# Crystals of space group Cm that contain cobalt and their calculated mean nearest-neighbour distance, formation energy and density

For this part of the work we calculated the mean nearest-neighbour distance, formation energy and density of 9 crystals of space group Cm that contain cobalt, using MACE-MPA-0 as implemented in MACE, and the results are collected in the table below. The mean atomic mass in the table is not a result of the calculations but follows directly from the formula.

```
crystal     mean nearest-neighbour distance (Å)  formation energy (eV/atom)  density (g/cm³)  mean atomic mass (u)
TaNb2AlCo8                                 2.48                     -0.2217             9.64                  72.1
Co5NiPd                                    2.48                      0.0535             9.33                  65.7
Co8Si7Ge                                   2.29                     -0.4850             6.50                  46.3
Al5CoIr                                    2.53                     -0.3560             6.43                  55.2
CoNiPbS4                                   2.25                     -0.2235             5.45                  64.7
Al4Co3                                     2.41                     -0.3460             5.24                  40.7
CoNiSnS4                                   2.26                     -0.3314             4.64                  52.1
CoNiGeS4                                   2.23                     -0.2988             4.37                  45.5
CoNiSiS4                                   2.23                     -0.4085             3.99                  39.1
```

In most cases, the crystals whose density is higher are also those whose mean nearest-neighbour distance is larger. The comparison between TaNb2AlCo8 and Al5CoIr runs the other way. Although the density of TaNb2AlCo8 is higher, at 9.64 g/cm³ against 6.43 g/cm³, its mean nearest-neighbour distance is smaller, at 2.48 Å against 2.53 Å.